## The shear modulus, transverse speed of sound and density of crystals of space group Im-3m

We look at 13 crystals of space group Im-3m in this table. The columns hold the shear modulus, transverse speed of sound and density. Every value was calculated with the unnamed plane-wave code using r2SCAN.

| crystal | shear modulus (GPa) | transverse speed of sound (km/s) | density (g/cm³) |
|---|---|---|---|
| Th4As3P | 36.79 | 1.9 | 10.283 |
| Th4AsP3 | 38.73 | 2.0 | 9.894 |
| La4MgZn3 | 24.79 | 2.1 | 5.858 |
| Y4In3Cu | 32.05 | 2.3 | 6.244 |
| Y4InCu3 | 39.36 | 2.5 | 6.077 |
| YSc3Cu4 | 43.97 | 2.8 | 5.542 |
| Sc4AlRu3 | 61.07 | 3.1 | 6.245 |
| AlGa3Co4 | 97.67 | 3.4 | 8.566 |
| Al4RhRu3 | 117.33 | 3.8 | 8.062 |
| Al4Rh3Ru | 127.42 | 4.0 | 8.161 |
| Al4NiRu3 | 123.47 | 4.0 | 7.559 |
| Al3GaCo4 | 125.97 | 4.2 | 7.091 |
| WMo3O12 | 126.70 | 5.0 | 5.055 |

Which crystal has the highest density? It is Th4As3P, at 10.283 g/cm³. The lowest belongs to WMo3O12, at 5.055 g/cm³. Now compare density and transverse speed of sound. In this table there is no clear relation between them. Split the table in two. The 3 crystals that contain yttrium have a mean density of 5.954 g/cm³. The others have a mean of 7.677 g/cm³.